Listed below are the minimum direct gaps of 17 crystals that contain oxygen, as calculated with PBEsol using PySCF 2.15.1. Prior to these calculations, all structures had been relaxed with LDA. The mean atomic mass depends only on the chemical formula and is therefore not a result of the calculations.

```
crystal           structure  minimum direct gap (eV)  mean atomic mass (u)
TiSiO4                 Cmmm                    0.993                  23.3
LuNbO4                P-4m2                    1.799                  55.3
SnO2                  Fd-3m                    1.832                  50.2
Li2MnO3                C2/m                    2.042                  19.5
SnSiO4                 Cmmm                    2.154                  35.1
SrTiO3     cubic perovskite                    2.196                  36.7
ScAl2BiO6             I-42m                    2.514                  40.4
GeO2                  Fd-3m                    2.630                  34.9
LuScAl2O6             I-42m                    3.009                  37.0
SiGeO4                 Cmmm                    3.182                  27.5
Y2SO2                 P-3m1                    3.288                  48.4
La2SO2                P-3m1                    3.386                  68.4
HfO2                 P2_1/c                    4.095                  70.2
HfO2               fluorite                    4.115                  70.2
CO2                   Fd-3m                    4.663                  14.7
Al2O3                  R-3c                    6.230                  20.4
SiO2                  Fd-3m                    6.838                  20.0
```

- For the crystals in the table, the mean atomic mass gives no clear indication of the minimum direct gap.
- The minimum direct gap ranges from 0.993 eV for TiSiO4 to 6.838 eV for SiO2.
- Descending the group in the series CO2 4.663 eV, SiO2 6.838 eV, GeO2 2.630 eV, SnO2 1.832 eV does not change the minimum direct gap in a consistent direction.